## Calculated substitution energy, change in volume per atom and distance to the site's neighbours of aluminium-doped crystals that contain carbon

The table lists the substitution energy, change in volume per atom and distance to the site's neighbours of 10 aluminium-doped crystals that contain carbon, calculated with SevenNet-l3i5 in SevenNet 0.13.0.

| crystal | crystal structure | defect | substitution energy (eV) | change in volume (%) | mean distance to neighbours (Å) |
|---|---|---|---|---|---|
| SiC | P6_3mc | Al-doped, cell of 32 atoms | 0.71 | 0.943 | 1.9869 |
| Si6Ge5C | P3m1 | Al-doped, cell of 36 atoms | 0.16 | 0.792 | 2.4706 |
| VSiC2 | P3m1 | Al-doped, cell of 36 atoms | 0.20 | 0.632 | 1.9941 |
| Si6GeC | P3m1 | Al-doped, cell of 32 atoms | 0.30 | -0.565 | 2.3762 |
| GeC | R3m | Al-doped, cell of 30 atoms | -0.47 | -0.334 | 2.0424 |
| Si3Ge3C2 | P3m1 | Al-doped, cell of 32 atoms | 0.19 | -1.080 | 2.3771 |
| Y2CN2O2 | P6_3/mmc | Al-doped, cell of 42 atoms | 2.88 | 2.783 | 1.7271 |
| TaSi5C6 | P3m1 | Al-doped, cell of 48 atoms | 0.73 | 0.745 | 2.0032 |
| SiSnC2 | P3m1 | Al-doped, cell of 36 atoms | -1.48 | -1.585 | 2.0084 |
| TaW2C | R-3m | Al-doped, cell of 28 atoms | 0.08 | -0.802 | 2.9259 |

Of all entries, Al-doped Y2CN2O2 has the largest change in volume per atom, at 2.783 %, and Al-doped SiSnC2 the smallest change in volume per atom, at -1.585 %. The substitution energy is usually higher where the change in volume per atom is larger. The trend does not hold for Al-doped Si6Ge5C and Al-doped Si6GeC, among others: Al-doped Si6Ge5C has the larger change in volume per atom of the two (0.792 % against -0.565 %) but a lower substitution energy (0.16 eV against 0.30 eV).

Only neutral defects are considered, and the pure elements serve as the reservoir for exchanged atoms.